### Computed formation energy, maximum zone-centre phonon frequency without LO shift, mean nearest-neighbour distance and density for crystals that contain cobalt

The following table contains the formation energy, maximum zone-centre phonon frequency without LO shift, mean nearest-neighbour distance and density of 10 crystals that contain cobalt. These values were obtained by calculation with PET-OMat-S, run in UPET 0.3.1.

| crystal | structure | formation energy (eV/atom) | max. phonon at Γ, no LO shift (cm⁻¹) | mean nearest-neighbour distance (Å) | density (g/cm³) |
|---|---|---|---|---|---|
| VCo2Si6 | P-3m1 | -0.3162 | 396.07 | 2.3270 | 4.550 |
| Al4CoNi2Cu | Pmmm | -0.5288 | 359.85 | 2.4959 | 5.913 |
| Ti2TaCoSi4 | Pmmm | -0.3560 | 428.47 | 2.4774 | 6.565 |
| MnCo2 | I4/mcm | 0.3154 | 332.60 | 2.2381 | 8.582 |
| Cd2Fe3Co3C2 | P4mm | 0.1121 | 605.79 | 2.0808 | 8.608 |
| CoNi2Cu2 | R-3m | 0.0109 | 282.95 | 2.4802 | 9.037 |
| CoOsSb4 | P2/m | -0.0722 | 254.48 | 2.5780 | 9.567 |
| AlCoPt | P3m1 | -0.3253 | 346.51 | 2.5131 | 11.450 |
| Co3Au3Sn2 | Pmm2 | 0.1726 | 180.62 | 2.6620 | 12.587 |
| CoOs | CsCl type | 0.3775 | 196.98 | 2.5369 | 16.460 |

No crystal in the table exceeded CoOs in density (16.460 g/cm³), and none fell below VCo2Si6 (4.550 g/cm³). Crystals with a higher maximum zone-centre phonon frequency without LO shift tended to have a lower density. This tendency did not hold for Cd2Fe3Co3C2 and Al4CoNi2Cu. Although Cd2Fe3Co3C2 had the higher maximum zone-centre phonon frequency without LO shift (605.79 cm⁻¹ against 359.85 cm⁻¹), its density of 8.608 g/cm³ was higher than the 5.913 g/cm³ of Al4CoNi2Cu.